## Formation energy, volume per atom and minimum optical phonon frequency for crystals of space group R3m

The values in the table are not measured but calculated: formation energy, volume per atom and minimum optical phonon frequency for 8 crystals of space group R3m, obtained with PBE+D3(BJ) in VASP.

| crystal | formation energy (eV/atom) | volume per atom (Å³) | min. optical phonon at Γ (cm⁻¹) |
|---|---|---|---|
| SnPbSbP | 0.1453 | 35.88 | 29.7 |
| SnPbBiP | 0.1743 | 37.27 | 27.2 |
| Mg2AsBr | -0.7466 | 27.90 | 46.5 |
| SnPbAsP | 0.0919 | 32.35 | 32.0 |
| HgPbTe2 | -0.0445 | 37.55 | 16.7 |
| SiPbSb2 | 0.2985 | 34.79 | 21.9 |
| InS | -0.5867 | 26.18 | 47.0 |
| Hg2AsI | -0.1176 | 33.98 | 17.5 |

- If we order the crystals by volume per atom, the minimum optical phonon frequency mostly falls along the list.
- Check SnPbSbP and Hg2AsI for yourself. SnPbSbP has the larger volume per atom (35.88 Å³, against 33.98 Å³ for Hg2AsI), yet its minimum optical phonon frequency (29.7 cm⁻¹) is higher than that of Hg2AsI (17.5 cm⁻¹).
- When one element is replaced by the one below it in the periodic table, the minimum optical phonon frequency goes down each time (SnPbAsP 32.0 cm⁻¹, SnPbSbP 29.7 cm⁻¹, SnPbBiP 27.2 cm⁻¹).

The calculations say nothing about whether each of these crystals can be made. Some of them exist only on paper so far.